**Calculated minimum direct gap and effective electron mass of crystals of four elements**

Calculations with PBEsol, run in CP2K 2026.2, supplied the minimum direct gap and effective electron mass of the 8 crystals of four elements collected in the table below. The structures themselves were not optimized in this step but had already been relaxed with r2SCAN. The mean atomic mass does not come from the calculations at all but simply from the composition in the formula.

| crystal | minimum direct gap (eV) | electron mass (mₑ) | mean atomic mass (u) |
|---|---|---|---|
| KAuH2S2 (Pm) | 1.296 | 0.246 | 50 |
| BaSrTi2O6 (P4/mmm) | 1.996 | 0.536 | 42 |
| LaMgAlO4 (I4mm) | 2.584 | 0.326 | 36 |
| K2WSnO6 (Fm-3m) | 2.782 | 0.333 | 48 |
| BaSrZr2O6 (P4/mmm) | 3.458 | 0.475 | 50 |
| Li2HfTeO6 (R3) | 3.637 | 0.806 | 42 |
| BaSrHf2O6 (P4/mmm) | 3.974 | 0.463 | 68 |
| CaZnC2O6 (R-3) | 4.924 | 0.984 | 23 |

- There is a general trend linking the two properties. Crystals whose effective electron mass is larger mostly have a minimum direct gap that is larger too.
- BaSrTi2O6 and K2WSnO6 go against the tendency: BaSrTi2O6 has the larger effective electron mass of the two (0.536 mₑ against 0.333 mₑ), while its minimum direct gap is smaller (1.996 eV against 2.782 eV).
- Of all the crystals listed, CaZnC2O6 has the largest effective electron mass, namely 0.984 mₑ, and KAuH2S2 the smallest, namely 0.246 mₑ.